### Density, volume per atom and band gap across crystals of space group I4/mmm

For 10 crystals of space group I4/mmm, the density, volume per atom and band gap were calculated with r2SCAN+D4 using VASP 6.6.1, and the results are collected below.

| crystal | density (g/cm³) | volume per atom (Å³) | band gap (eV) |
|---|---|---|---|
| AgTeSe2 | 7.064 | 23.1 | 0.0 |
| BaO2 | 5.701 | 16.4 | 2.7 |
| Bi2TeO2 | 9.564 | 20.1 | 0.2 |
| BaIn4 | 6.623 | 29.9 | 0.0 |
| LiCl | 1.764 | 19.9 | 6.4 |
| Bi2SeO2 | 9.574 | 18.3 | 0.9 |
| Bi2SO2 | 9.159 | 17.5 | 1.2 |
| AgTe2Se | 7.199 | 25.5 | 0.0 |
| BaAl4 | 3.492 | 23.3 | 0.0 |
| HgF | 10.046 | 18.1 | 1.5 |

As a rule, the band gap goes down as the volume per atom goes up, though not in every case. LiCl and Bi2SO2 go against this: LiCl has a volume per atom of 19.9 Å³ and Bi2SO2 one of 17.5 Å³, but the band gap is 6.4 eV for LiCl and 1.2 eV for Bi2SO2, so that of LiCl is larger. In the series Bi2SO2 17.5 Å³, Bi2SeO2 18.3 Å³, Bi2TeO2 20.1 Å³, only one element changes, moving down its group, and the volume per atom goes up at every step. Of all the crystals listed, BaIn4 comes out with the largest volume per atom (29.9 Å³), while BaO2 has the smallest (16.4 Å³).